For 7 crystals that contain zinc, the density of states near the Fermi level and mean nearest-neighbour distance were calculated in CP2K at the PBE level and are listed below.

```
crystal,structure,DOS within 0.2 eV of the Fermi level (states/eV per atom),mean nearest-neighbour distance (Å)
NaZnSb,P4/nmm,0.11,2.9504
Zr2Zn,I4/mmm,1.09,2.9362
ZnPt,P4/mmm,0.23,2.6993
Zr2ZnNiGe2,Immm,0.42,2.6465
Zn4CoCu2Au,Pmmm,0.47,2.6224
ZnSiAs2,P3m1,0.22,2.3958
Zn2Ge2C3,R3m,0.16,2.0093
```

Across these crystals, mean nearest-neighbour distance shows no clear dependence on density of states near the Fermi level.